So what we're looking at is mean nearest-neighbour distance, surface energy and band gap for 8 films with (001) faces that contain oxygen, all calculated with r2SCAN in VASP.

```
crystal	crystal structure	film	mean nearest-neighbour distance (Å)	surface energy (J/m²)	band gap (eV)
Al2Si2O7(001)	C2/c	13.2 Å	1.64	1.651	5.46
NaReO4(001)	I4_1/a	5.8 Å	1.86	0.230	4.06
Ta2ZnO6(001)	P4_2/mnm	18.3 Å	1.93	2.130	2.95
TiO2(001)	C2/m	12.5 Å	1.86	0.630	2.95
Al4GeO8(001)	C2/m	22.7 Å	1.79	1.742	2.82
Sb2O3(001)	Pccn	5.4 Å	1.98	0.720	0.82
Ba2PdO3(001)	Immm	19.8 Å	2.26	0.501	0.29
Sr2VO4(001)	I4/mmm	12.6 Å	2.12	0.720	0.00
```

Now compare mean nearest-neighbour distance with band gap: crystals with a larger mean nearest-neighbour distance mostly have a smaller band gap. Against the trend, NaReO4(001) has a larger mean nearest-neighbour distance than Al4GeO8(001), 1.86 Å against 1.79 Å, and a band gap that is larger, 4.06 eV against 2.82 eV. The band gap spans from 0.00 eV for Sr2VO4(001) up to 5.46 eV for Al2Si2O7(001).